We calculate the density and volume per atom of 14 crystals that contain nitrogen with PBE+D3(BJ), using the unnamed code, and collect the results in the table below. The results do not reveal which of these crystals can be produced. Several of them remain purely theoretical.

| crystal | structure | density (g/cm³) | volume per atom (Å³) |
|---|---|---|---|
| Al2B2P3N | Imm2 | 2.5 | 15.4 |
| ZrSnN2Cl2 | Pmm2 | 4.3 | 19.7 |
| Hg2BrN | R3m | 8.5 | 24.1 |
| AlBAsN | P-6m2 | 3.5 | 14.9 |
| CuC2S2N2 | P-1 | 2.5 | 17.0 |
| ZnSnN2 | P-6m2 | 5.9 | 14.9 |
| ScGaN2 | P-4m2 | 4.6 | 12.9 |
| TaMoI2N2 | P-6m2 | 9.2 | 16.8 |
| InB5N6 | P3m1 | 3.3 | 10.7 |
| ScN | rock salt | 4.4 | 11.2 |
| GaB3P2N2 | Pmm2 | 3.1 | 13.0 |
| AlB3N4 | P-6m2 | 2.3 | 10.3 |
| Al2PN | P3m1 | 3.0 | 13.5 |
| GaAlN2 | P4/mmm | 5.8 | 8.9 |

No consistent trend links the density to the volume per atom among the crystals listed. The density equals the mean atomic mass divided by the volume per atom. With the mass in u and the volume in Å³, multiplying by 1.6605 gives the density in g/cm³. Separating the 3 crystals that contain gallium from the rest gives mean values of volume per atom of 11.6 Å³ and 15.3 Å³, respectively.